### A table of density and Fermi velocity for crystals that contain tungsten

For 13 crystals that contain tungsten, the following table gives the density and Fermi velocity as calculated with PBEsol in GPAW 26.7.0.

| crystal | structure | density (g/cm³) | mean Fermi velocity (×10⁵ m/s) |
|---|---|---|---|
| NbW2Mo | P2/m | 14.5 | 7.721 |
| ZrWN2 | P4/mmm | 11.7 | 6.207 |
| WSe3 | ReO3 type | 6.0 | 5.985 |
| WSi | WC type | 12.0 | 4.878 |
| WAs | I4_1md | 13.4 | 4.111 |
| CuIrW2 | Pmm2 | 18.2 | 4.022 |
| HfNi2W | Pmmm | 14.2 | 3.615 |
| CuRuW2 | I4/mmm | 15.7 | 3.386 |
| TaWSiC | P3m1 | 12.9 | 3.313 |
| ScPt2W | Amm2 | 15.9 | 2.930 |
| Ti2W | I4/mmm | 9.6 | 2.744 |
| HfWN2 | P3m1 | 12.5 | 2.368 |
| Co2WSi | Heusler | 11.5 | 2.011 |

The density ranges from 6.0 g/cm³ for WSe3 up to 18.2 g/cm³ for CuIrW2. In this table, the Fermi velocity and the density show no clear relation to each other.